Calculated Young's modulus, elastic constant C44 and lattice parameter a for crystals of the Cu3Au type

We ran PET-OMat-S calculations in UPET on 16 crystals of the Cu3Au type, and what you see in the table are the resulting Young's modulus, elastic constant C44 and lattice parameter a. You get the mean atomic mass straight from the formula, so it isn't a calculated result.

```
crystal  Young's modulus (GPa)  C44 (GPa)  mean atomic mass (u)  a (Å)
AuPt3                    108.6      58.38                   196   4.01
LaTl3                     49.0      23.72                   188   4.91
PdPt3                    117.8      67.03                   173   3.96
CuPt3                    182.4      90.90                   162   3.89
La3Pb                     47.9      25.56                   156   5.08
HfRh3                    276.0     143.37                   122   3.94
Ru3W                     395.4     214.05                   122   3.86
LaPd3                    118.6      48.16                   115   4.23
YPd3                     127.1      64.20                   102   4.13
Rh3Ge                    206.9     108.59                    95   3.84
NiPd3                    145.8      82.07                    94   3.85
Ni3Au                    181.9      95.02                    93   3.69
ScPd3                    138.0      78.68                    91   4.01
AlMo3                    125.9      83.01                    79   3.96
Fe3Ge                    168.7      97.89                    60   3.63
Mn3Ni                    228.6     142.93                    56   3.56
```

For elastic constant C44, the two ends are Ru3W at 214.05 GPa and LaTl3 at 23.72 GPa. There's a tendency here. Where the elastic constant C44 is higher, the Young's modulus is usually higher as well. Against the trend, AlMo3 has a higher elastic constant C44 than ScPd3, 83.01 GPa against 78.68 GPa, and a Young's modulus that is lower, 125.9 GPa against 138.0 GPa. Now follow one series down a group of the periodic table: ScPd3 78.68 GPa, YPd3 64.20 GPa, LaPd3 48.16 GPa. The elastic constant C44 goes down at each step. Averaged over the 3 crystals that contain lanthanum, the elastic constant C44 is 32.48 GPa, while the others come to 102.01 GPa.